The formation energy and volume per atom below are computed values. We got them with PET-MAD-S 1.6 in UPET, for 16 crystals that contain nitrogen. One column doesn't come from the calculations: the mean atomic mass. You get that from the formula.

| crystal | formation energy (eV/atom) | volume per atom (Å³) | mean atomic mass (u) |
|---|---|---|---|
| Ga5InN6 (P2/m) | -0.117 | 9.94 | 46 |
| ZrTi2NbN4 (P2/m) | -1.746 | 10.47 | 42 |
| YSc3BN5 (R3m) | -1.295 | 10.84 | 30 |
| HfTa3N4 (C2/m) | -1.187 | 11.03 | 97 |
| Nb2RuWN3 (Imm2) | -0.553 | 11.36 | 73 |
| Sc5InN6 (C2/m) | -1.842 | 11.50 | 35 |
| Zr5NbN6 (C2/m) | -1.833 | 11.96 | 53 |
| ZrHfCN (P-6m2) | -1.418 | 12.33 | 74 |
| Al4PN3 (P3m1) | -1.182 | 12.40 | 23 |
| Mg2GeSnN4 (Pc) | -0.641 | 12.85 | 37 |
| Ta3WN2 (Imm2) | -0.753 | 12.94 | 126 |
| Ta2Nb4N3 (C2/m) | -1.057 | 13.44 | 86 |
| GaIn5N6 (P3m1) | -0.175 | 14.86 | 61 |
| Ca2AuN (Cmcm) | -0.924 | 19.76 | 73 |
| LiScN2Cl2 (P2_1/c) | -1.293 | 20.38 | 25 |
| La2ZrS2N2 (P-6m2) | -1.702 | 20.55 | 66 |

- The formation energy runs from -1.842 eV/atom for Sc5InN6 up to -0.117 eV/atom for Ga5InN6.
- What about the mean atomic mass and the formation energy? In this table I don't see a clear link between them.
- Average the formation energy over the 4 crystals that contain zirconium. You get -1.675 eV/atom. Over the rest, -0.918 eV/atom.